Below are 7 crystals that contain zinc with their elastic constant C11 and density. I computed every value in LAMMPS at the Stillinger-Weber level.

```
crystal	structure	C11 (GPa)	density (g/cm³)
Zn4TeSe2S	P3m1	151	5.08
Zn3CdSeS3	P3m1	127	4.61
Zn5Hg3SeS7	P3m1	126	5.79
Zn3HgSe4	P3m1	104	6.16
Zn3Cd2Te4Se	R3m	83	5.73
ZnCd3Te3Se	R3m	82	5.81
Zn2HgTe3	I-4m2	77	6.57
```

In this table Zn4TeSe2S reaches the highest elastic constant C11, 151 GPa, while Zn2HgTe3 has the lowest elastic constant C11, 77 GPa. On the whole, a higher elastic constant C11 goes with a lower density in this table. Against this tendency, the density of Zn4TeSe2S (5.08 g/cm³) is higher than that of Zn3CdSeS3 (4.61 g/cm³), although Zn4TeSe2S has a higher elastic constant C11 (151 GPa against 127 GPa).